Each row gives the calculated shear modulus, maximum zone-centre phonon frequency without LO shift, mean nearest-neighbour distance and bulk modulus of one of 9 crystals of space group Cm (PET-MAD-S 1.6, UPET). Not all of these crystals need be makeable: such calculations do not show this, and some exist only on paper.

| crystal | shear modulus (GPa) | max. phonon at Γ, no LO shift (cm⁻¹) | mean nearest-neighbour distance (Å) | bulk modulus (GPa) |
|---|---|---|---|---|
| Y3Sc2GaN6 | 101.2 | 636.8 | 2.2403 | 160 |
| AlGa2P2N | 64.2 | 648.2 | 2.0833 | 101 |
| Y5GaN6 | 51.1 | 619.2 | 2.1888 | 122 |
| Al2AsP | 43.7 | 422.8 | 2.3960 | 73 |
| Al3In3As5P | 32.9 | 385.0 | 2.4941 | 63 |
| Zr2Ti3 | 21.1 | 223.0 | 2.9226 | 88 |
| Ge2Sn2Te3S | 19.6 | 211.4 | 2.7984 | 28 |
| Si5Pb3 | 15.7 | 488.9 | 2.5271 | 49 |
| Mg2Hg2TeSe3 | 14.8 | 287.1 | 2.6372 | 43 |

Where the mean nearest-neighbour distance is larger, the maximum zone-centre phonon frequency without LO shift tends to be lower. Compare Y3Sc2GaN6 and Y5GaN6: the mean nearest-neighbour distance is 2.2403 Å against 2.1888 Å, so larger for Y3Sc2GaN6, but the maximum zone-centre phonon frequency without LO shift of Y3Sc2GaN6, 636.8 cm⁻¹, is higher than the 619.2 cm⁻¹ of Y5GaN6. Averaged over the 3 crystals that contain gallium, the maximum zone-centre phonon frequency without LO shift is 634.7 cm⁻¹, against 336.4 cm⁻¹ for the remainder. At the extremes of maximum zone-centre phonon frequency without LO shift stand AlGa2P2N with 648.2 cm⁻¹ and Ge2Sn2Te3S with 211.4 cm⁻¹.